**Computed elastic constant C44, minimum direct gap, bulk modulus and elastic constant C33 for a set of crystals of space group I-4m2 that contain sulfur**

Listed below are 7 crystals of space group I-4m2 that contain sulfur with their elastic constant C44, minimum direct gap, bulk modulus and elastic constant C33, calculated in VASP at the r2SCAN level.

| crystal | C44 (GPa) | minimum direct gap (eV) | bulk modulus (GPa) | C33 (GPa) |
|---|---|---|---|---|
| Be2Cd3Se4S | 25.3 | 1.5 | 63.68 | 100.0 |
| Mg4CdSe3S2 | 26.8 | 2.6 | 54.58 | 65.2 |
| Mg3Be2Se4S | 27.6 | 3.4 | 62.75 | 100.7 |
| Cd3Se2S | 23.1 | 1.1 | 54.80 | 65.9 |
| Mg3Hg2S5 | 27.3 | 1.4 | 59.66 | 69.4 |
| Be4CdSe3S2 | 46.1 | 2.7 | 79.29 | 133.8 |
| Mg3Se2S | 27.7 | 3.5 | 53.69 | 66.6 |

Of all entries, Mg3Se2S has the largest minimum direct gap (3.5 eV) and Cd3Se2S the smallest minimum direct gap (1.1 eV). Crystals with a higher elastic constant C44 tend to have a larger minimum direct gap. Mg3Hg2S5 and Be2Cd3Se4S depart from this tendency. The elastic constant C44 of Mg3Hg2S5 is higher (27.3 GPa against 25.3 GPa), but its minimum direct gap is smaller (1.4 eV against 1.5 eV). For Mg3Hg2S5 and Mg3Se2S, the elastic constant C44 nearly coincides (27.3 GPa, 27.7 GPa), while the minimum direct gap separates them (1.4 eV, 3.5 eV).

The calculations say nothing about whether every crystal here can be made. Some have so far existed only on paper.